Results on volume per atom, band gap and effective electron mass for crystals of space group R3m that contain germanium

Calculations with VASP 6.6.1 at the PBEsol level have now been completed for 7 crystals of space group R3m that contain germanium, and the table gives their volume per atom, band gap and effective electron mass.

```
crystal,volume per atom (Å³),band gap (eV),electron mass (mₑ)
GeSnCO,14.60,0.378,0.247
Si13Ge,20.23,0.421,0.259
Si4Ge,20.53,0.414,0.267
ScGe3H3O6,13.43,1.783,0.798
Ti2Ni2SiGe,14.28,0.701,0.864
Ti3GeO8,23.40,3.514,1.273
Ti4NiPt3Ge4,16.64,0.832,2.132
```

Where the band gap is larger, the effective electron mass is usually larger too. Against this trend, Si13Ge has a larger band gap than Si4Ge (0.421 eV and 0.414 eV), but its effective electron mass of 0.259 mₑ is smaller than the 0.267 mₑ of Si4Ge. Ranked by band gap, Ti3GeO8 stands at the top with 3.514 eV and GeSnCO at the bottom with 0.378 eV. These calculations leave open whether all the crystals can be made, and some are known only on paper.